# Results for crystals of space group P-1: band gap, effective hole mass and formation energy

The following table contains calculated values of the band gap, effective hole mass and formation energy for 16 crystals of space group P-1. The calculations were performed in VASP with PBE+D3(BJ). The mean atomic mass is not a calculated result. It follows directly from the chemical formula. Calculations of this kind do not establish whether all of these crystals can be made, and some of them exist only on paper.

```
crystal      band gap (eV)  mean atomic mass (u)  hole mass (mₑ)  formation energy (eV/atom)
Cd3Br2Cl4              3.0                  71.0             1.2                      -1.144
P2S3                   1.7                  31.6             1.0                      -0.215
As2S3                  1.6                  49.2             1.2                      -0.185
NbSeSBr2               1.2                  72.7             2.1                      -0.953
ZrPtS4                 0.9                  69.1             0.8                      -0.994
ZnSn3O4                0.9                  60.7             1.0                      -1.272
Sn3Se2S4               0.9                  71.4             0.7                      -0.473
As2Se3S11              0.8                  46.2             1.3                       0.158
HgSbS3                 0.8                  83.7             0.5                      -0.066
In2SeS                 0.7                  85.2             0.3                      -0.535
MnReS4                 0.6                  61.6             1.3                      -0.662
Hf3Se2S4               0.6                  91.3             0.5                      -1.575
Re3Te2Se2Br            0.6                 131.5             0.5                      -0.297
Sn3Se4S2               0.6                  81.8             0.6                      -0.419
ZrHf2PtS8              0.5                  75.0             0.6                      -1.297
LiAgAu2Br8             0.3                  95.7             1.7                      -0.617
```

As a rule, though not without exceptions, the crystals with the higher mean atomic mass are those with the smaller band gap. One exception is Cd3Br2Cl4, compared with As2Se3S11. Although the mean atomic mass of Cd3Br2Cl4 is higher (71.0 u against 46.2 u), its band gap (3.0 eV) is larger than that of As2Se3S11 (0.8 eV). A further exception concerns NbSeSBr2 and MnReS4: NbSeSBr2 has the higher mean atomic mass (72.7 u against 61.6 u), yet its band gap (1.2 eV) is larger than that of MnReS4 (0.6 eV). The band gap ranges from 0.3 eV for LiAgAu2Br8 to 3.0 eV for Cd3Br2Cl4.